The table lists distance to the site's neighbours, maximum atomic spin moment and change in volume per atom for 9 point defects in crystals that contain iron, calculated at the PBE level with VASP 6.6.1.

| crystal | crystal structure | defect | mean distance to neighbours (Å) | max. spin moment of an atom (μB) | change in volume (%) |
|---|---|---|---|---|---|
| LuFe2 | cubic Laves | 6.25% Cu | 2.5925 | 2.0 | 1.5 |
| Fe2P | P-62m | As-doped, cell of 27 atoms | 2.3815 | 2.2 | 1.6 |
| FeSe | NiAs type | Bi-doped, cell of 32 atoms | 2.7589 | 2.5 | 2.3 |
| Fe4Co | R-3m | 25% Mn | 2.4481 | 2.5 | -1.0 |
| Fe3Co5 | Pmm2 | 8.33% Ru | 2.5072 | 2.7 | 0.9 |
| Fe3Ni20B6 | Fm-3m | Zn-doped, cell of 29 atoms | 2.2514 | 3.2 | 1.1 |
| Sr2FeO3F | P4/nmm | 8.33% N | 1.7367 | 3.6 | -0.4 |
| BaTiFe2O6 | R3 | Nb-doped, cell of 40 atoms | 2.0208 | 3.7 | 1.7 |
| InFeO3 | R32 | Co-doped, cell of 40 atoms | 2.0650 | 3.8 | -0.3 |

Where the maximum atomic spin moment is larger, the distance to the site's neighbours is usually smaller. One departure: Fe3Co5 with 8.33% Ru exceeds As-doped Fe2P in maximum atomic spin moment (2.7 μB against 2.2 μB), while its distance to the site's neighbours of 2.5072 Å is larger than the 2.3815 Å of As-doped Fe2P. Averaged over the 3 crystals that contain oxygen, the maximum atomic spin moment is 3.7 μB. The remaining crystals average 2.5 μB.